For 13 crystals that contain phosphorus, I calculated the volume per atom and elastic constant C11 with r2SCAN as implemented in VASP 6.6.1. The results are collected in the following table. The column with the mean atomic mass is determined by the formula of each crystal rather than by the calculations.

```
crystal	structure	mean atomic mass (u)	volume per atom (Å³)	C11 (GPa)
LaP	rock salt	84.94	27.901	169
CdPbP2	I-42d	95.39	27.073	78
In4AsP3	I-42m	78.39	26.396	94
Ca4P2O	I4/mmm	34.04	21.756	150
Ga3AsP2	I-4m2	57.67	21.049	167
Ga4AsP3	I-42m	55.84	20.811	137
AlP	wurtzite	28.98	20.494	166
Y2PN	P4/mmm	55.70	19.026	220
PdP2	Pa-3	56.12	15.747	343
Ga2PN	P-4m2	46.11	15.481	254
MoP	WC type	63.46	14.419	367
NiP2	Pa-3	40.21	13.386	380
BP	wurtzite	20.89	11.638	430
```

The volume per atom and the elastic constant C11 mostly move in opposite directions in this table: a larger volume per atom usually goes with a lower elastic constant C11. The tendency does not hold for LaP and Ga4AsP3. The volume per atom of LaP is larger (27.901 Å³, against 20.811 Å³ for Ga4AsP3). Its elastic constant C11 is higher (169 GPa, against 137 GPa).